**Calculated formation energies of crystals that contain tin**

The formation energies of 19 crystals that contain tin appear in the table that follows. They come from calculations with PBE, carried out in VASP. The mean atomic mass listed here is fixed by the formula and is not part of the computed data.

| crystal | structure | formation energy (eV/atom) | mean atomic mass (u) |
|---|---|---|---|
| K4Si9Sn3P12 | Pm | −0.230 | 40.61 |
| MgSnO2 | Pm | −1.821 | 43.75 |
| Si4Ge3SnC2 | Imm2 | 0.294 | 47.30 |
| HfGe2SnO8 | C222 | −2.012 | 47.54 |
| GeSnN2 | P2_1/c | 0.095 | 54.84 |
| Mg2Cu4SiSn | P-6m2 | −0.038 | 56.20 |
| Hf2Ge3SnN8 | Pm | −0.378 | 57.55 |
| HfSnC2 | Cm | 0.227 | 80.31 |
| Zn3Sn2PbAs5P | I2_12_12_1 | −0.132 | 87.20 |
| Zr18Co5Sn4 | Pm | −0.367 | 89.32 |
| Ho4Mn7Sn6 | Im-3m | −0.193 | 103.33 |
| Ho2Ni2Sn | P4/mbm | −0.608 | 113.19 |
| In3Sn | I4/mmm | 0.014 | 115.79 |
| ErHf4Mn5Sn5 | R3m | 0.036 | 116.63 |
| Hf3Ge4Sn | P3m1 | 0.169 | 118.09 |
| CuAuSn2 | Pmma | −0.086 | 124.48 |
| MgSnPb3Te2Se3 | Cm | −0.554 | 125.67 |
| Ge6SnPb5 | P-4m2 | 0.221 | 132.54 |
| NiPt5Sn5 | P2_1/m | −0.401 | 147.97 |

Knowing the formation energy of a crystal in this table tells us little about its mean atomic mass. The 3 crystals that contain magnesium have a mean formation energy of −0.804 eV/atom, while the others average −0.209 eV/atom. Of all the crystals listed, Si4Ge3SnC2 has the highest formation energy (0.294 eV/atom) and HfGe2SnO8 the lowest (−2.012 eV/atom).

These calculations say nothing about whether each crystal can be made, and a number of them exist only on paper.